The band gap and lattice parameter a in this table belong to 7 crystals of space group P3m1 that contain hydrogen and result from calculations with r2SCAN+rVV10 in VASP. Unlike the other columns, the mean atomic mass comes from the chemical formula, not from a calculation.

```
crystal  mean atomic mass (u)  band gap (eV)  a (Å)
SrAlSiH                  35.9            0.9  4.210
AlSiPbH                  65.8            0.0  4.157
BaAlSiH                  48.4            0.9  4.316
GaH2N                    21.4            3.9  3.188
InH2N                    32.7            2.2  3.546
NiH2O2                   18.5            2.2  3.309
CaAlSiH                  24.0            0.6  4.121
```

In general, a larger lattice parameter a goes with a higher mean atomic mass in this table. SrAlSiH does not fit this tendency: its lattice parameter a is larger than that of AlSiPbH (4.210 Å against 4.157 Å), yet its mean atomic mass is lower, 35.9 u against 65.8 u. The 4 crystals that contain silicon have a mean lattice parameter a of 4.201 Å. The others average 3.348 Å. Take the series CaAlSiH 4.121 Å, SrAlSiH 4.210 Å, BaAlSiH 4.316 Å: one element moves down its group, and the lattice parameter a goes up at every step. Of all entries, BaAlSiH shows the largest lattice parameter a (4.316 Å) and GaH2N the smallest (3.188 Å).